None of the numbers below were measured. The mean nearest-neighbour distance and density of these 14 crystals that contain arsenic were calculated with MACE-MPA-0+D3(BJ) in MACE. The mean atomic mass is not a calculated result. It follows directly from each crystal's formula.

\begin{tabular}{lrrr}
\hline
crystal & mean nearest-neighbour distance (Å) & density (g/cm³) & mean atomic mass (u) \\
\hline
Al2In2Sb3As (Pmm2) & 2.62 & 5.02 & 90.5 \\
HfTiAs2Br2 (Pm) & 2.61 & 6.01 & 89.3 \\
Ta2As3P (Cm) & 2.56 & 9.95 & 102.9 \\
Al2In3As5 (I-4m2) & 2.55 & 4.92 & 77.3 \\
AlGa3In2Sb3As3 (Cm) & 2.54 & 5.32 & 88.0 \\
AlGa5Sb4As2 (C2) & 2.53 & 5.27 & 84.4 \\
GaIn5As2P4 (Pm) & 2.51 & 4.92 & 76.5 \\
Ga4SbAs3 (P-43m) & 2.49 & 5.37 & 78.2 \\
Ga5SbAs4 (R3m) & 2.47 & 5.34 & 77.0 \\
Al5InAs6 (Cm) & 2.46 & 4.11 & 58.3 \\
Ga5InAs5P (Cm) & 2.45 & 5.14 & 72.4 \\
Al2In2AsP3 (R3m) & 2.44 & 4.00 & 56.4 \\
Ga6As5P (P3m1) & 2.43 & 5.07 & 68.7 \\
Al3GaAsP3 (R3m) & 2.37 & 3.18 & 39.8 \\
\hline
\end{tabular}

- A larger mean nearest-neighbour distance mostly comes with a higher mean atomic mass.
- Al2In3As5 and AlGa5Sb4As2 go against this trend. Al2In3As5 has the larger mean nearest-neighbour distance (2.55 Å against 2.53 Å), yet its mean atomic mass is lower, at 77.3 u against 84.4 u.
- No crystal in the table exceeds the mean nearest-neighbour distance of Al2In2Sb3As, at 2.62 Å, and none falls below that of Al3GaAsP3, at 2.37 Å.

Calculations like these cannot tell us whether all of these crystals can actually be made, and some of them exist only on paper.